For each of the 13 crystals that contain silicon below, the minimum optical phonon frequency, estimated Vickers hardness and minimum direct gap were calculated with GFN1-xTB, using tblite.

```
crystal   structure  min. optical phonon at Γ (cm⁻¹)  estimated Vickers hardness (GPa)  minimum direct gap (eV)
Si7Sn            Pm                             42.5                               5.9                    0.331
Si5Ge6Sn         C2                             56.4                               5.5                    0.517
Si9Ge5           Cm                             69.8                               6.3                    0.656
Si6Ge7Sn         R3                             67.0                               5.6                    0.959
Si2SnN4        Imma                            140.7                              24.1                    1.240
Si5SnN8          Pm                             94.1                              11.1                    1.772
Si4SnC5        Imm2                            130.0                              18.3                    1.868
Si3SnC4        Pmm2                            143.9                              17.8                    1.901
Si7SnC8       F-43m                            151.3                              19.1                    1.915
Si4SnC5          Cm                            135.4                              18.4                    1.990
Si3SnC4          Cm                            134.2                              17.3                    2.745
Si5SnC6        P31m                            159.6                              17.8                    2.833
Si5SnN8       F-43m                            169.4                              19.9                    3.008
```

Si5SnN8 (F-43m) has the largest minimum direct gap in the table, at 3.008 eV, while Si7Sn has the smallest, at 0.331 eV. As a rule, though not always, a larger minimum direct gap comes with a higher minimum optical phonon frequency. Si3SnC4 (Cm) does not follow this pattern: its minimum direct gap is larger than that of Si3SnC4 (Pmm2) (2.745 eV against 1.901 eV), yet its minimum optical phonon frequency is lower (134.2 cm⁻¹ against 143.9 cm⁻¹). Splitting the table, the 3 crystals that contain germanium give a mean minimum direct gap of 0.711 eV, while the others give 1.960 eV.